Mean nearest-neighbour distance and electron affinity of films with (11-20) faces

Table of mean nearest-neighbour distance and electron affinity for 11 films with (11-20) faces. The calculations were done in Quantum ESPRESSO 7.5 with PBE.

```
crystal           crystal structure    film  mean nearest-neighbour distance (Å)  electron affinity (eV)
LiAlO2(11-20)                  R-3m   5.7 Å                               1.8540                     2.5
HfAlN2F(11-20)                P-6m2  11.6 Å                               1.8763                     3.5
GaCuO2(11-20)              P6_3/mmc   7.6 Å                               1.8778                     4.2
InGaZnO4(11-20)                 R3m   8.4 Å                               1.9678                     4.8
LaAuO2(11-20)                  R-3m   3.9 Å                               2.0655                     2.0
CdZnS2(11-20)                   R3m   8.0 Å                               2.3611                     4.1
SnP(11-20)                    P-3m1   8.3 Å                               2.4087                     4.5
ZnCd2SeS2(11-20)               P3m1   8.3 Å                               2.4329                     4.2
CaAl2Si2(11-20)               P-3m1   4.2 Å                               2.5739                     3.7
CaAl2SiPb(11-20)               P3m1   8.7 Å                               2.6658                     3.5
CsK3Cl4(11-20)                 R-3m   6.9 Å                               3.1707                     1.5
```

Knowing the electron affinity here doesn't tell you much about the mean nearest-neighbour distance. The mean nearest-neighbour distance runs from 1.8540 Å for LiAlO2(11-20) up to 3.1707 Å for CsK3Cl4(11-20).